Tabulated work function, mean nearest-neighbour distance and surface energy of films that contain indium

This memo reports the work function, mean nearest-neighbour distance and surface energy of 14 films that contain indium. All values were calculated with PBE using Quantum ESPRESSO.

| crystal | crystal structure | film | work function (eV) | mean nearest-neighbour distance (Å) | surface energy (J/m²) |
|---|---|---|---|---|---|
| ZrInCN(110) | P4/mmm | 4.6 Å | 3.754 | 2.164 | 0.691 |
| Ti4InSbC2(11-20) | P-6m2 | 8.0 Å | 3.756 | 2.272 | 1.826 |
| In3Ag2(10-10) | P-3m1 | 4.1 Å | 3.819 | 2.920 | 0.616 |
| Sc3InN4(010) | C2/m | 4.9 Å | 3.946 | 2.188 | 2.532 |
| In2Pt(111) | antifluorite | 11.2 Å | 3.946 | 2.777 | 0.715 |
| InNi2Bi(100) | Pmn2_1 | 4.1 Å | 3.972 | 2.542 | 0.632 |
| LaZn2InAs(100) | P4/nmm | 9.4 Å | 3.977 | 2.759 | 0.598 |
| In4Sn(010) | C2/m | 7.1 Å | 3.981 | 3.231 | 0.342 |
| InBi(110) | zinc blende | 12.1 Å | 4.107 | 2.948 | 0.261 |
| In2Ni3Bi2(001) | C2/m | 15.6 Å | 4.160 | 2.640 | 0.680 |
| In2Ir(010) | Fddd | 5.0 Å | 4.252 | 2.676 | 0.910 |
| MnInNi2(110) | Heusler | 4.3 Å | 4.328 | 2.510 | 1.268 |
| GaInP2(11-20) | R-3m | 7.6 Å | 4.844 | 2.455 | 0.434 |
| InAlN2(010) | Pmn2_1 | 5.9 Å | 4.906 | 1.949 | 3.095 |

Of the crystals in the table, InAlN2(010) has the largest work function, at 4.906 eV, and ZrInCN(110) has the smallest, at 3.754 eV. Comparing work function with mean nearest-neighbour distance across the table does not reveal a consistent trend.